# Table of maximum shift of a host atom and outward shift of the neighbours for point defects in crystals that contain arsenic

The following table holds results for 13 point defects in crystals that contain arsenic, namely their maximum shift of a host atom and outward shift of the neighbours. These were computed with PBEsol in VASP 6.6.1.

```
crystal,crystal structure,defect,max. shift of a host atom (Å),mean outward shift of neighbours (Å)
Ga2In3As5,R3m,"In-on-As antisite (site 5 of 5), cell of 30 atoms",0.1,0.103
NiAs2O4,P4_2/mbc,"O vacancy (next to 2 As and 1 Ni), cell of 27 atoms",0.6,-0.344
Ga3In2Sb2As3,R3m,"As vacancy (site 3 of 3), cell of 29 atoms",1.2,-0.480
Ga3SbAsP,P3m1,"P-on-As antisite, cell of 24 atoms",0.1,-0.062
Al2Ga4As3P3,Pm,"Ga-on-As antisite (site 2 of 3), cell of 24 atoms",0.1,0.014
Al5As4P,R3m,"As-on-Al antisite (site 3 of 5), cell of 40 atoms",0.1,0.126
GaInAsP,P3m1,"Ga-on-In antisite, cell of 36 atoms",0.2,-0.136
In4SbAsP2,P-4m2,"In vacancy (next to 2 P and 2 Sb), −0.75% biaxial strain in the (001) plane, cell of 31 atoms",0.6,-0.460
Ga5Sb2As3,R3m,"As vacancy (site 2 of 3), cell of 29 atoms",0.5,-0.322
Zn4HgAs3,P4/mmm,"As-on-Hg antisite, cell of 32 atoms",0.6,-0.346
Ga6As5P,P3m1,"As vacancy (site 2 of 5), cell of 35 atoms",0.4,-0.282
Al5GaAs6,Pmm2,"As vacancy (site 2 of 4), cell of 23 atoms",0.5,-0.253
Al2SbAs,P3m1,"Sb-on-Al antisite (next to 1 As and 3 Sb), cell of 36 atoms",0.3,0.253
```

The maximum shift of a host atom mostly runs against the outward shift of the neighbours, so that a larger outward shift of the neighbours tends to come with a smaller maximum shift of a host atom. One exception is the Sb-on-Al antisite in Al2SbAs compared with the P-on-As antisite in Ga3SbAsP: its outward shift of the neighbours is larger, 0.253 Å against −0.062 Å, but its maximum shift of a host atom of 0.3 Å is larger than the 0.1 Å of the P-on-As antisite in Ga3SbAsP. The two ends of the outward shift of the neighbours column are the Sb-on-Al antisite in Al2SbAs, whose value of 0.253 Å is the largest, and the As vacancy in Ga3In2Sb2As3, whose value of −0.480 Å is the smallest.